Transverse speed of sound and band gap of crystals that contain antimony

Here are calculated values for 10 crystals that contain antimony, covering transverse speed of sound and band gap, obtained with PBE using VASP.

| crystal | transverse speed of sound (km/s) | band gap (eV) |
|---|---|---|
| Ga2SbP (P3m1) | 2.67 | 0.00 |
| Ni2SbAs (P-6m2) | 2.24 | 0.00 |
| SrIn2SbP (P6_3mc) | 2.20 | 0.24 |
| YNiSb (half-Heusler) | 2.83 | 0.28 |
| Al3In3Sb2As3P (P31m) | 2.50 | 0.33 |
| Al4SbAs3 (R3m) | 3.10 | 0.61 |
| Al2SbAs (Pmc2_1) | 2.89 | 0.85 |
| B4SbAs2P (P-42m) | 4.83 | 0.90 |
| TaSbO5 (Pm) | 3.17 | 1.04 |
| Na2NbSbO6 (R3) | 2.84 | 2.72 |

There is a general tendency for the band gap to be larger where the transverse speed of sound is higher, with some exceptions. One pair that goes against the trend is Al4SbAs3 and Na2NbSbO6. The transverse speed of sound is 3.10 km/s for Al4SbAs3 and 2.84 km/s for Na2NbSbO6, while the band gap is 0.61 eV and 2.72 eV, so the band gap of Al4SbAs3 is smaller despite its higher transverse speed of sound. For Al2SbAs and Na2NbSbO6 the transverse speed of sound is practically the same (2.89 km/s and 2.84 km/s), whereas the band gap comes out at 0.85 eV and 2.72 eV respectively.